### Crystals that contain oxygen and their refractive indices

Calculations with LDA, carried out in VASP, yielded the refractive indices of the 13 crystals that contain oxygen shown in the table. The column of mean atomic mass is taken from the formulae and does not depend on the calculations.

| crystal | structure | mean atomic mass (u) | long-wavelength refractive index |
|---|---|---|---|
| SiO2 | P3_221 | 20 | 1.6 |
| CO2 | Fd-3m | 15 | 1.7 |
| Li2O | antifluorite | 10 | 1.7 |
| CaMgSi2O6 | C2/c | 22 | 1.7 |
| MgGeO3 | R-3 | 29 | 1.9 |
| AlGaO3 | R32 | 29 | 1.9 |
| MgZnO2 | R-3m | 30 | 2.0 |
| Zr3HfO8 | C222 | 48 | 2.1 |
| ZrHfO4 | Cmmm | 56 | 2.2 |
| HfO2 | P4_2/nmc | 70 | 2.3 |
| ZrHfO4 | P-4m2 | 56 | 2.3 |
| SrCaTi2O6 | I-42m | 32 | 2.5 |
| BaTiO3 | cubic perovskite | 47 | 2.6 |

Among the crystals listed, BaTiO3 has the highest refractive index, at 2.6, and SiO2 the lowest, at 1.6. Crystals with a higher mean atomic mass tend to have a higher refractive index as well.

An exception is formed by ZrHfO4 (Cmmm) and SrCaTi2O6: ZrHfO4 (Cmmm) has the higher mean atomic mass (56 u against 32 u), yet its refractive index is lower (2.2 against 2.5). Likewise, HfO2 is found to have a higher mean atomic mass than BaTiO3, 70 u as opposed to 47 u, while its refractive index is nevertheless lower, with 2.3 for HfO2 and 2.6 for BaTiO3.